## Formation energy, mean nearest-neighbour distance and density of crystals of space group P4/mmm that contain iodine

The table lists the formation energy, mean nearest-neighbour distance and density of 7 crystals of space group P4/mmm that contain iodine, calculated with PBE in CP2K.

| crystal | formation energy (eV/atom) | mean nearest-neighbour distance (Å) | density (g/cm³) |
|---|---|---|---|
| CaAg2IN | −0.2243 | 2.511 | 6.3 |
| Cs2AlAuI6 | −0.9846 | 3.108 | 5.0 |
| Rb2InAuI6 | −0.9293 | 3.194 | 4.8 |
| Ba2SbI | −1.4046 | 3.517 | 4.7 |
| Cs2LiInI6 | −1.1974 | 3.191 | 4.2 |
| Na5ICl4 | −1.6006 | 2.952 | 2.4 |
| K5ICl4 | −1.8224 | 3.260 | 2.2 |

CaAg2IN has the highest density in the set, 6.3 g/cm³, while K5ICl4 has the lowest density, 2.2 g/cm³. In general, the density is higher where the formation energy is higher. Rb2InAuI6 has a higher formation energy than Cs2AlAuI6, −0.9293 eV/atom against −0.9846 eV/atom. Its density is nevertheless lower, 4.8 g/cm³ against 5.0 g/cm³.